Point defects in crystals that contain potassium: defect formation energy, maximum atomic spin moment, maximum shift of a host atom and maximum gap near the Fermi level

For 16 point defects in crystals that contain potassium, the table gives defect formation energy, maximum atomic spin moment, maximum shift of a host atom and maximum gap near the Fermi level. The values come from r2SCAN calculations run in the unnamed plane-wave code.

| crystal | crystal structure | defect | defect formation energy (eV) | max. spin moment of an atom (μB) | max. shift of a host atom (Å) | max. gap near the Fermi level (eV) |
|---|---|---|---|---|---|---|
| KTaO3 | cubic perovskite | Ta vacancy, cell of 39 atoms | 19.55 | 0.54 | 0.1 | 1.755 |
| KLiTa2O6 | R3 | Ta vacancy (site 1 of 2), cell of 29 atoms | 17.12 | 1.02 | 0.9 | 1.409 |
| KMgF3 | cubic perovskite | F vacancy, cell of 39 atoms | 7.24 | 0.02 | 0.0 | 5.605 |
| KLaHf2O6 | I-42m | La-on-Hf antisite, cell of 40 atoms | 5.43 | 0.09 | 0.3 | 4.437 |
| KCl | Immm | Cl vacancy, −1% biaxial strain in the (110) plane, cell of 31 atoms | 4.90 | 0.02 | 0.0 | 4.497 |
| K2BrCl | P4/mmm | Cl vacancy, cell of 31 atoms | 4.84 | 0.01 | 0.1 | 4.259 |
| KMgScN2 | P-4m2 | Mg vacancy, cell of 39 atoms | 4.75 | 0.30 | 0.3 | 1.496 |
| K3NbO8 | I-42m | K vacancy (12-fold site), cell of 23 atoms | 4.53 | 0.09 | 0.1 | 3.041 |
| KFeSe2 | C2/c | Fe vacancy, cell of 31 atoms | 3.20 | 3.35 | 0.7 | 0.262 |
| KBiS2 | R-3m | Bi-on-S antisite, cell of 28 atoms | 3.10 | 0.25 | 0.3 | 1.182 |
| K2PtCl4 | P4/mmm | Cl vacancy, cell of 27 atoms | 3.07 | 0.47 | 0.2 | 1.411 |
| K2O | antifluorite | K vacancy, cell of 47 atoms | 1.93 | 0.10 | 0.3 | 2.244 |
| K2BrClO6 | R3m | Cl vacancy, cell of 69 atoms | 1.64 | 0.30 | 1.2 | 2.094 |
| KClO3 | R3m | Cl vacancy, cell of 44 atoms | 1.55 | 0.30 | 1.2 | 2.706 |
| KBa4Sb3O | I4/mcm | Ba interstitial, cell of 37 atoms | 1.48 | 0.10 | 1.6 | 0.790 |
| K3Ta2NbO9 | P4/mmm | F interstitial, cell of 31 atoms | 0.77 | 0.53 | 1.2 | 1.942 |

At the top of the range in maximum gap near the Fermi level stands the F vacancy in KMgF3 with 5.605 eV. At the bottom stands the Fe vacancy in KFeSe2 with 0.262 eV. On the whole, maximum atomic spin moment runs against maximum gap near the Fermi level: where the maximum gap near the Fermi level is larger, the maximum atomic spin moment tends to be smaller.

Compare the F interstitial in K3Ta2NbO9 with the Ba interstitial in KBa4Sb3O. The F interstitial in K3Ta2NbO9 has the larger maximum gap near the Fermi level, 1.942 eV against 0.790 eV, and still its maximum atomic spin moment of 0.53 μB is larger than the 0.10 μB of the Ba interstitial in KBa4Sb3O. The Ta vacancy in KTaO3 and the Bi-on-S antisite in KBiS2 are another exception. The Ta vacancy in KTaO3 has the larger maximum gap near the Fermi level (1.755 eV against 1.182 eV), yet its maximum atomic spin moment is larger, at 0.54 μB compared with 0.25 μB.